### Crystals that contain selenium, with calculated elastic constant C11, maximum zone-centre phonon frequency without LO shift and shear modulus

This table holds calculated elastic constant C11, maximum zone-centre phonon frequency without LO shift and shear modulus for 20 crystals that contain selenium. The method was SevenNet-0+D3(BJ), and the program SevenNet.

| crystal | structure | C11 (GPa) | max. phonon at Γ, no LO shift (cm⁻¹) | shear modulus (GPa) |
|---|---|---|---|---|
| In2TeSe | P-3m1 | 51 | 219.22 | 7.15 |
| InSe | R3m | 59 | 235.00 | 7.16 |
| GeSn2Se6 | P-31m | 85 | 206.52 | 10.52 |
| Cd4TeSeS2 | P3m1 | 64 | 271.18 | 10.98 |
| CdSe | wurtzite | 67 | 180.58 | 11.37 |
| SbAsTeSe2 | R3m | 60 | 192.24 | 11.55 |
| Bi5SbSe6 | P3m1 | 64 | 168.88 | 12.55 |
| Al2SeS | R3m | 69 | 485.76 | 13.28 |
| Sc2Sb2Te5Se | R3m | 64 | 219.13 | 13.38 |
| Al4Te2SeS | P3m1 | 67 | 447.99 | 13.47 |
| Bi2TeSe | P3m1 | 65 | 153.21 | 14.05 |
| GaIn3Se3S | P3m1 | 72 | 272.15 | 14.22 |
| Ga8Se7S | P3m1 | 73 | 289.28 | 14.54 |
| Mg2Zn3Cd2Se7 | R3m | 78 | 298.22 | 15.48 |
| W4Te3Se5 | P3m1 | 128 | 296.74 | 17.73 |
| MoTeSe | P-6m2 | 129 | 337.32 | 17.97 |
| Zn4TeSeS2 | P3m1 | 93 | 281.31 | 19.38 |
| Be4CdSe5 | I-4m2 | 113 | 542.71 | 25.66 |
| Th2SeN2 | I4/mmm | 176 | 559.42 | 26.67 |
| Sr2NiSeO6 | I4/m | 248 | 725.79 | 53.71 |

Of all entries, Sr2NiSeO6 has the highest maximum zone-centre phonon frequency without LO shift (725.79 cm⁻¹) and Bi2TeSe the lowest (153.21 cm⁻¹). In general, the maximum zone-centre phonon frequency without LO shift is higher where the elastic constant C11 is higher. One departure from this concerns Bi2TeSe and In2TeSe. Although the elastic constant C11 of Bi2TeSe is higher, at 65 GPa against 51 GPa, its maximum zone-centre phonon frequency without LO shift is lower, at 153.21 cm⁻¹ against 219.22 cm⁻¹.